This table collects the distance to the site's neighbours, gap between filled and empty levels and change in volume per atom of 12 point defects in crystals that contain titanium. Each value was calculated in the unnamed plane-wave code with HSE06.

| crystal | crystal structure | defect | mean distance to neighbours (Å) | gap between filled and empty levels (eV) | change in volume (%) |
|---|---|---|---|---|---|
| MgTiNi2Sb2 | I-42d | 6.25% Te | 2.8274 | 0.0 | 0.097 |
| Sr2TiO4 | I4/mmm | 5% Se | 2.5823 | 2.9 | 4.448 |
| TiS2 | I4_1/amd | Zr-doped, cell of 24 atoms | 2.5416 | 0.4 | 2.612 |
| TiO2 | I4_1/amd | Ge-doped, cell of 30 atoms | 2.4838 | 1.2 | 6.846 |
| TiFe4Si3 | P4/mmm | Sn-doped, cell of 32 atoms | 2.4562 | 1.1 | 2.748 |
| Ti3PbO7 | P2_1/m | Sn-doped, cell of 44 atoms | 2.4089 | 2.7 | -0.408 |
| TiAl2O5 | Cmcm | Se-doped, cell of 48 atoms | 2.3531 | 3.4 | 5.448 |
| TiZnO3 | R-3 | 12.5% Cd | 2.2582 | 4.8 | 1.818 |
| CaTiGeO5 | C2/c | S-doped, cell of 32 atoms | 2.1062 | 4.2 | 4.516 |
| BaTiO3 | R3m | 25% Si | 2.0900 | 4.6 | 4.816 |
| Zr3TiO8 | P-43m | Bi-doped, cell of 48 atoms | 2.0859 | 1.3 | 1.915 |
| MgTi2O5 | Cmcm | Zr-doped, cell of 48 atoms | 2.0745 | 4.6 | 1.507 |

Crystals with a larger distance to the site's neighbours tend to have a smaller gap between filled and empty levels. The comparison of Sr2TiO4 with 5% Se with Sn-doped TiFe4Si3 departs from the trend: the distance to the site's neighbours is 2.5823 Å for Sr2TiO4 with 5% Se and 2.4562 Å for Sn-doped TiFe4Si3, but the gap between filled and empty levels is 2.9 eV and 1.1 eV, so Sr2TiO4 with 5% Se has the larger value. Se-doped TiAl2O5 and Bi-doped Zr3TiO8 form a further exception: the larger distance to the site's neighbours belongs to Se-doped TiAl2O5 (2.3531 Å compared with 2.0859 Å), yet its gap between filled and empty levels is larger (3.4 eV compared with 1.3 eV).